Fermi velocity and density of states near the Fermi level of crystals of three elements

We calculated the Fermi velocity and density of states near the Fermi level for 15 crystals of three elements, using PBE in CP2K, and collected the results in the table that follows. The geometries used here come from an earlier relaxation with PBEsol. The mean atomic mass isn't a result of the calculations. It follows directly from the formula.

```
crystal                mean Fermi velocity (×10⁵ m/s)  mean atomic mass (u)  DOS within 0.2 eV of the Fermi level (states/eV per atom)
GaCu2Au (Heusler)                              11.821                 98.45                                                       0.27
In2CuAg (Pmmm)                                 10.380                100.26                                                       0.31
Nb2CN (P4/mmm)                                  8.427                 52.96                                                       0.41
MgNiBi (half-Heusler)                           6.714                 97.33                                                       0.48
TaMoC2 (R-3m)                                   5.911                 75.23                                                       0.43
TiTaSi2 (Pmm2)                                  4.973                 71.25                                                       0.55
BSbN2 (P3m1)                                    4.628                 40.15                                                       0.23
CrMoN2 (R-3m)                                   4.129                 43.99                                                       0.52
TiNbN2 (R3m)                                    4.093                 42.20                                                       0.55
NbWC2 (P-6m2)                                   3.733                 75.19                                                       0.50
CrCdTe2 (R3m)                                   3.545                104.90                                                       0.49
TaWC2 (Imm2)                                    3.332                 97.20                                                       0.57
TiAlCo2 (P4/mmm)                                3.298                 48.18                                                       0.44
TiNbCo2 (P4/mmm)                                3.043                 64.66                                                       0.90
Y2ScNb (Pmm2)                                   2.369                 78.92                                                       1.23
```

- Looking across the table, a higher Fermi velocity tends to come with a lower density of states near the Fermi level.
- Compare TiTaSi2 with TiAlCo2. The Fermi velocity is higher for TiTaSi2 (4.973 ×10⁵ m/s against 3.298 ×10⁵ m/s), but the density of states near the Fermi level of TiTaSi2 is higher (0.55 states/eV per atom against 0.44 states/eV per atom).
- If you run down the column, GaCu2Au has the highest Fermi velocity at 11.821 ×10⁵ m/s, and Y2ScNb has the lowest at 2.369 ×10⁵ m/s.